This section turns to 9 films that contain gallium, whose electron affinity and band gap were computed with optB88-vdW as implemented in CP2K 2026.2 and are listed in the table that follows. Before these calculations were carried out, the crystal structures had been relaxed with a different method, PBE.

| crystal | crystal structure | film | electron affinity (eV) | band gap (eV) |
|---|---|---|---|---|
| Al3Ga2SbAs4(11-20) | R3m | 6.2 Å | 4.9 | 0.310 |
| AlGaIn2N4(11-20) | P3m1 | 8.4 Å | 4.9 | 0.732 |
| AlGa4As5(11-20) | R3m | 6.1 Å | 4.7 | 0.397 |
| Ga2PN(11-20) | P3m1 | 7.1 Å | 4.6 | 0.966 |
| GaAs(110) | zinc blende | 10.2 Å | 4.3 | 0.785 |
| VGaC2(10-10) | P6_3mc | 8.6 Å | 3.9 | 0.158 |
| Al4GaSbAs4(11-20) | R3m | 4.1 Å | 3.7 | 1.828 |
| AlGaB2N4(11-20) | P3m1 | 7.2 Å | 3.3 | 2.066 |
| K3GaP2(110) | C2/c | 14.6 Å | 2.6 | 0.996 |

- Of all the crystals listed, AlGaB2N4(11-20) shows the largest band gap (2.066 eV), while the smallest band gap belongs to VGaC2(10-10) (0.158 eV).
- Broadly speaking, the electron affinity falls as the band gap rises in this set, so that crystals with a larger band gap mostly show a smaller electron affinity.
- An exception can be seen in AlGaIn2N4(11-20) compared with VGaC2(10-10), since AlGaIn2N4(11-20) has a larger band gap (0.732 eV as opposed to 0.158 eV) but a larger electron affinity (4.9 eV as opposed to 3.9 eV).